The table lists the volume per atom and net spin moment per atom of 12 crystals that contain yttrium, calculated with PBEsol in the unnamed plane-wave code. Mean atomic masses are obtained from the formula and are not results of the calculations.

| crystal | structure | volume per atom (Å³) | net moment per atom (μB) | mean atomic mass (u) |
|---|---|---|---|---|
| LaGdY10 | Cm | 31.54 | 0.654 | 98.77 |
| YHf3Mn3Ge6 | P6mm | 17.02 | 0.423 | 94.23 |
| YTa3Mn3Ge6 | P6mm | 16.11 | 0.461 | 94.80 |
| YMnCo | Imma | 15.19 | 0.817 | 67.59 |
| YV3Mn3Ge6 | P6mm | 14.49 | 0.445 | 64.79 |
| YScFe4 | F-43m | 14.22 | 0.897 | 59.54 |
| HoY3N4 | Pm-3m | 14.20 | 0.505 | 60.96 |
| CeYIr6B4 | P6/mmm | 13.30 | 0.009 | 118.80 |
| Y2MnNiO6 | P-6m2 | 12.00 | 0.376 | 38.74 |
| Y2AlCoO6 | P-6m2 | 11.73 | 0.186 | 35.97 |
| SrYCoO4 | Cmcm | 11.69 | 0.125 | 42.78 |
| Y2NiO4 | I4/mmm | 11.56 | 0.000 | 42.93 |

Of the crystals in the table, YScFe4 has the largest net spin moment per atom (0.897 μB) and Y2NiO4 the smallest net spin moment per atom (0.000 μB). A larger volume per atom is, in most cases, accompanied by a larger net spin moment per atom. YHf3Mn3Ge6 departs from this trend. Its volume per atom is larger than that of YScFe4 (17.02 Å³ against 14.22 Å³), yet its net spin moment per atom is smaller (0.423 μB against 0.897 μB). YV3Mn3Ge6 and HoY3N4 likewise do not follow the tendency. The volume per atom is larger for YV3Mn3Ge6 (14.49 Å³) than for HoY3N4 (14.20 Å³), whereas the net spin moment per atom is smaller for YV3Mn3Ge6 (0.445 μB) than for HoY3N4 (0.505 μB). Averaged over the 4 crystals that contain oxygen, the net spin moment per atom is 0.172 μB, against 0.526 μB for the other crystals.

Such calculations leave open whether each crystal can be prepared. Some of them exist only on paper.